Calculations with PET-MAD-S 1.6 in UPET 0.3.1 give the mean nearest-neighbour distance and elastic constant C11 of the 11 crystals of space group I4/mmm listed in the table below.

\begin{tabular}{lrr}
\hline
crystal & mean nearest-neighbour distance (Å) & C11 (GPa) \\
\hline
Cd & 2.8681 & 41 \\
ZnPb2TeSe2 & 2.8583 & 74 \\
Mg5Te4S & 2.7708 & 91 \\
Bi2TeO2 & 2.5589 & 147 \\
Sr2ZnP2 & 2.5253 & 80 \\
Ba3PdO4 & 2.3072 & 202 \\
K2AgF4 & 2.2767 & 71 \\
ZrHf4N5 & 2.2522 & 389 \\
Hf4CN2 & 2.2439 & 440 \\
Hf4TaN5 & 2.2296 & 397 \\
Ti3VC4 & 2.1367 & 523 \\
\hline
\end{tabular}

The largest mean nearest-neighbour distance in the table belongs to Cd (2.8681 Å), the smallest to Ti3VC4 (2.1367 Å). The mean nearest-neighbour distance tends to run against the elastic constant C11. Crystals whose elastic constant C11 is higher mostly show a smaller mean nearest-neighbour distance, though not in every case. Exceptions exist, and Mg5Te4S and K2AgF4 provide one. Although Mg5Te4S has the higher elastic constant C11 of the two, 91 GPa against 71 GPa, its mean nearest-neighbour distance of 2.7708 Å is larger than that of K2AgF4, 2.2767 Å.